Table of densities of states near the Fermi level: crystals of four elements

SCAN calculations in VASP gave the densities of states near the Fermi level listed here for 9 crystals of four elements. The geometries come from an earlier relaxation with r2SCAN+rVV10. Mean atomic mass comes from the formula, not from the calculations.

| crystal | DOS within 0.2 eV of the Fermi level (states/eV per atom) | mean atomic mass (u) |
|---|---|---|
| InB3As2N2 (P3m1) | 0.107 | 40.64 |
| TaPt2Se4S2 (P3m1) | 0.264 | 105.68 |
| HfWSe2S2 (P3m1) | 0.265 | 97.40 |
| TaSn2Se4S2 (P3m1) | 0.267 | 88.71 |
| ZrWSe2S2 (P3m1) | 0.292 | 82.85 |
| TiWSe2S2 (P3m1) | 0.300 | 75.63 |
| TaSi3Ge2C2 (P3m1) | 0.341 | 54.31 |
| TaW2Se4S2 (P3m1) | 0.436 | 103.18 |
| GeSnBr2O2 (P4mm) | 0.495 | 63.86 |

Sorting by mean atomic mass gives no clear order in density of states near the Fermi level. Going down the group, the density of states near the Fermi level falls throughout: TiWSe2S2 0.300 states/eV per atom, ZrWSe2S2 0.292 states/eV per atom, HfWSe2S2 0.265 states/eV per atom. Of all entries, GeSnBr2O2 has the highest density of states near the Fermi level, at 0.495 states/eV per atom, while InB3As2N2 has the lowest, at 0.107 states/eV per atom.